Notes on lattice parameter a, density and elastic constant C33 in crystals of space group R3m

Calculated lattice parameter a, density and elastic constant C33 for 6 crystals of space group R3m (PBE+D4, CP2K).

| crystal | a (Å) | density (g/cm³) | C33 (GPa) |
|---|---|---|---|
| ZnSiN2 | 3.063 | 4.8 | 368.15 |
| InSbSe3 | 4.025 | 6.1 | 40.74 |
| Al2AsP | 3.932 | 3.1 | 158.80 |
| BiSbSe3 | 4.105 | 6.9 | 50.84 |
| MgZnSe2 | 4.118 | 4.2 | 92.55 |
| GaBP2 | 3.506 | 3.8 | 286.22 |

Most crystals with a higher elastic constant C33 have a smaller lattice parameter a, but the trend is not strict. Compare MgZnSe2 with InSbSe3: MgZnSe2 has the higher elastic constant C33 (92.55 GPa against 40.74 GPa) but the larger lattice parameter a (4.118 Å against 4.025 Å). Of all entries, ZnSiN2 shows the highest elastic constant C33 (368.15 GPa) and InSbSe3 the lowest (40.74 GPa). Taking only the 3 crystals that contain selenium gives a mean elastic constant C33 of 61.38 GPa. All other entries give 271.06 GPa.